Calculations were carried out with Quantum ESPRESSO at the PBE level for 7 crystals that contain oxygen. The volume per atom and minimum direct gap obtained are listed below.

```
crystal	structure	volume per atom (Å³)	minimum direct gap (eV)
ZnO	rock salt	10.15	2.0
ZrSi2PbO8	Pmmm	11.13	0.3
KLaTi2O6	P4/mmm	12.17	2.1
Sr2NbGaO6	Fm-3m	12.65	3.3
Sc2HfPbO6	Pmn2_1	12.74	3.2
LaAlO3	P6_3/mmc	13.85	3.3
SrZrO3	Amm2	14.61	3.8
```

The volume per atom ranges from 10.15 Å³ for ZnO to 14.61 Å³ for SrZrO3. Crystals with a larger minimum direct gap tend to have a larger volume per atom as well. Not every pair fits. For ZnO the minimum direct gap is 2.0 eV and the volume per atom is 10.15 Å³. For ZrSi2PbO8 they are 0.3 eV and 11.13 Å³. The volume per atom of ZnO is smaller, although its minimum direct gap is larger.